Calculations with revTPSS in VASP 6.6.1 give the change in volume per atom, density of states near the Fermi level and distance to the site's neighbours listed below for 9 point defects in crystals that contain platinum.

\begin{tabular}{lrrrrr}
\hline
crystal & crystal structure & defect & change in volume (\%) & DOS within 0.4 eV of the Fermi level (states/eV per atom) & mean distance to neighbours (Å) \\
\hline
PtRu2 & R32 & 25\% Ni & -2.478 & 1.113 & 2.6575 \\
Al6Cu2Pt & P-3m1 & 16.7\% Si & -2.120 & 0.283 & 2.4691 \\
In2Pt & antifluorite & 25\% Mg & -1.431 & 0.394 & 2.7469 \\
Hf2PtIrSi2 & Pmc2\_1 & Au-doped, cell of 24 atoms & 0.555 & 0.419 & 2.5365 \\
Ni3PtSi4 & R3 & 25\% Al & 0.642 & 0.279 & 2.6333 \\
SrPt2 & cubic Laves & Ba-doped, cell of 24 atoms & 0.683 & 0.553 & 3.2885 \\
PdPt3Si2 & C222 & Au-doped, cell of 24 atoms & 1.022 & 0.294 & 2.7208 \\
Ni7Pt & Fm-3m & 14.3\% Au & 7.021 & 1.347 & 2.5580 \\
PtSi & Pnma & 25\% Sb & 9.429 & 0.301 & 2.7990 \\
\hline
\end{tabular}

No clear connection between the density of states near the Fermi level and the distance to the site's neighbours can be seen among these crystals. The highest density of states near the Fermi level in the table belongs to Ni7Pt with 14.3% Au, at 1.347 states/eV per atom, and the lowest to Ni3PtSi4 with 25% Al, at 0.279 states/eV per atom.